### Results for crystals of space group P6/mmm: density of states near the Fermi level and volume per atom

Using PBE in the unnamed code, we calculate the density of states near the Fermi level and volume per atom for each of 9 crystals of space group P6/mmm. The table shows the values.

| crystal | DOS within 0.2 eV of the Fermi level (states/eV per atom) | volume per atom (Å³) |
|---|---|---|
| Cd2Bi | 0.5 | 27.1 |
| CoSi2 | 1.0 | 12.5 |
| LaCo5 | 1.6 | 14.5 |
| LaHg2 | 0.8 | 27.0 |
| Ti | 1.0 | 17.1 |
| LaRu3Si2 | 0.9 | 16.9 |
| SrAu5 | 0.3 | 21.9 |
| CaPd5 | 0.9 | 18.4 |
| CaNi5 | 1.2 | 13.8 |

SrAu5 gives the lowest density of states near the Fermi level we find in this table, 0.3 states/eV per atom, while LaCo5 gives the highest density of states near the Fermi level, 1.6 states/eV per atom. The density of states near the Fermi level tends to fall as the volume per atom rises: where the volume per atom is larger, the density of states near the Fermi level is mostly lower. LaCo5 and CoSi2 go against this tendency: LaCo5 has the larger volume per atom (14.5 Å³ against 12.5 Å³), yet its density of states near the Fermi level is higher, 1.6 states/eV per atom against 1.0 states/eV per atom.